Entries: 9 films that contain boron. For each, electron affinity, ionisation energy and minimum direct gap as calculated with LDA (GPAW 26.7.0). Geometry from a prior relaxation with r2SCAN.

```
crystal           crystal structure    film  electron affinity (eV)  ionisation energy (eV)  minimum direct gap (eV)
Zn2AgBO4(100)                 I-42m  11.8 Å                     6.1                     6.7                     0.64
BAs(110)                zinc blende  16.9 Å                     5.1                     5.3                     1.45
BP(10-10)                  wurtzite  11.0 Å                     4.7                     5.2                     1.47
Ga2BSbAs2(11-20)               P3m1   9.7 Å                     4.5                     5.0                     0.81
GaBN2(11-20)                   P3m1   7.2 Å                     3.5                     5.5                     2.08
BPS4(100)                       I-4   5.3 Å                     3.4                     5.7                     2.46
BSbO4(100)                      I-4   4.8 Å                     3.2                     6.5                     3.24
TlBS3(010)                   P2_1/c  17.6 Å                     3.1                     4.8                     1.87
AlBN2(11-20)                   P3m1   7.1 Å                     2.7                     5.3                     2.55
```

Where the electron affinity is larger, the minimum direct gap is mostly smaller. BPS4(100) and TlBS3(010) go against the trend. Electron affinity: 3.4 eV and 3.1 eV. Minimum direct gap: 2.46 eV and 1.87 eV, so the minimum direct gap of BPS4(100) is larger. The largest minimum direct gap belongs to BSbO4(100) (3.24 eV) and the smallest to Zn2AgBO4(100) (0.64 eV).